## Calculated density of states near the Fermi level and work function of films with (010) faces

The table below lists the density of states near the Fermi level and work function of 10 films with (010) faces, all calculated with PBE in CP2K 2026.2. The geometries used here come from an earlier relaxation with PBEsol.

| crystal | crystal structure | film | DOS within 0.2 eV of the Fermi level (states/eV per atom) | work function (eV) |
|---|---|---|---|---|
| FeB4(010) | Pnnm | 10.5 Å | 0.3 | 5.876 |
| NiPt5Si3(010) | Amm2 | 5.6 Å | 0.5 | 5.262 |
| Fe3B10P2(010) | – | 8 Å, P at the surface | 0.3 | 5.216 |
| PdPt5Ge3(010) | Amm2 | 17.3 Å | 0.3 | 5.033 |
| TaNbW2O8(010) | Cmm2 | 7.0 Å | 0.5 | 5.021 |
| TiTaSi4(010) | Amm2 | 7.1 Å | 0.5 | 4.745 |
| AlNi2As(010) | Pmc2_1 | 16.7 Å | 0.4 | 4.687 |
| NbWMo2(010) | Cmmm | 4.5 Å | 0.9 | 4.662 |
| Fe2Ni3PdB3(010) | – | 8 Å, Pd at the surface | 0.7 | 4.172 |
| ScVB2(010) | P2_1/m | 4.6 Å | 0.6 | 3.679 |

The density of states near the Fermi level and the work function tend to move in opposite directions: a higher density of states near the Fermi level mostly goes with a smaller work function. The trend does not hold for NiPt5Si3(010) and PdPt5Ge3(010). Although the density of states near the Fermi level of NiPt5Si3(010) is higher (0.5 states/eV per atom against 0.3 states/eV per atom), its work function of 5.262 eV is larger than the 5.033 eV of PdPt5Ge3(010).